Calculations with r2SCAN+rVV10 in VASP 6.6.1 provide the median optical transition energy, refractive index at 193 nm and extinction coefficient at 193 nm of the 6 crystals that contain tellurium gathered in the table below. The column of mean atomic masses is derived from the formulae and does not depend on the calculations.

| crystal | structure | median optical transition energy (eV) | mean atomic mass (u) | refractive index at 193 nm | extinction coefficient at 193 nm |
|---|---|---|---|---|---|
| Mn3TeO6 | R-3 | 8.3 | 38.8 | 2.454 | 0.7 |
| AlGaTeS2 | Imm2 | 5.9 | 57.7 | 2.086 | 2.0 |
| Te2C | Cmce | 2.3 | 89.1 | 2.081 | 0.8 |
| Ga2TeS2 | I4_1md | 5.6 | 66.2 | 2.035 | 1.9 |
| PdGeTe3 | C2/m | 2.3 | 112.4 | 1.566 | 2.0 |
| Bi3SbTe4Se2 | Pm | 2.4 | 141.7 | 0.990 | 1.1 |

A tendency can be seen between the two properties, in that a higher median optical transition energy usually comes with a lower mean atomic mass. Compare Bi3SbTe4Se2 and Te2C. Although the median optical transition energy of Bi3SbTe4Se2 is higher (2.4 eV against 2.3 eV), its mean atomic mass (141.7 u) is higher than the 89.1 u of Te2C.